The density of states near the Fermi level and mean nearest-neighbour distance shown here for 19 sheets that contain selenium come from PBE calculations run in VASP.

```
crystal      DOS within 0.2 eV of the Fermi level (states/eV per atom)  mean nearest-neighbour distance (Å)
Cu3GeSe4                                                          0.29                                2.462
HfTeSe                                                            0.17                                2.753
TaSnSe4                                                           0.45                                2.634
NbMoTe2Se2                                                        0.83                                2.631
Ni2TeSe                                                           0.97                                2.367
TaMo2SeS5                                                         0.34                                2.437
NbTeSe                                                            1.03                                2.680
HfW2MoSe4S4                                                       0.41                                2.479
Sn4Te2SeS5                                                        0.17                                2.672
ZrTaSnSe6                                                         0.25                                2.644
W2SnSeS5                                                          0.23                                2.456
TiReSe2S2                                                         0.34                                2.434
NbSnSe3S                                                          0.41                                2.556
TiSnSe4                                                           0.22                                2.616
NbMoSe2S2                                                         0.55                                2.472
NbSnTe2Se2                                                        0.45                                2.698
ReWMo2Se8                                                         0.40                                2.528
ReWSe2S2                                                          0.49                                2.442
Ge2TeSeS2                                                         0.32                                2.494
```

For this set, the mean nearest-neighbour distance and the density of states near the Fermi level look largely unrelated. NbTeSe and Sn4Te2SeS5 have nearly the same mean nearest-neighbour distance (2.680 Å and 2.672 Å), but clearly different values of density of states near the Fermi level: 1.03 states/eV per atom and 0.17 states/eV per atom.